For 12 crystals that contain magnesium, the shear modulus and formation energy were computed with PET-OMat-S. The program used was UPET 0.3.1. The table summarises the results.

```
crystal       structure  shear modulus (GPa)  formation energy (eV/atom)
Mg4In8SbAs3          Cm                 7.03                      -0.111
MgCuS2            P-4m2                11.17                      -0.702
MgCd3Hg3Te7         R3m                13.21                      -0.388
MgZnCd2Te3Se         Pm                15.33                      -0.614
Mg4TeSe2S            Pm                15.44                      -1.177
CaMg4Sc           P-6m2                18.09                      -0.020
Mg5Zn3Se7S          R3m                19.31                      -1.060
Y3Mg4Sc           Im-3m                22.32                      -0.079
Mg6Sb2AsP          C2/m                23.36                      -0.357
MgZn2Ni          P4/mmm                31.83                      -0.154
MgGa6Co6         P6/mmm                39.52                      -0.201
Mg2GeSnN4            Pc                72.72                      -0.500
```

For the crystals listed, shear modulus and formation energy appear to be unrelated. If we separate the 3 crystals that contain sulfur from the rest, we find an average formation energy of -0.980 eV/atom for this group and -0.269 eV/atom for the remaining crystals. Among these crystals, the formation energy is highest for CaMg4Sc and lowest for Mg4TeSe2S, with values of -0.020 eV/atom and -1.177 eV/atom respectively.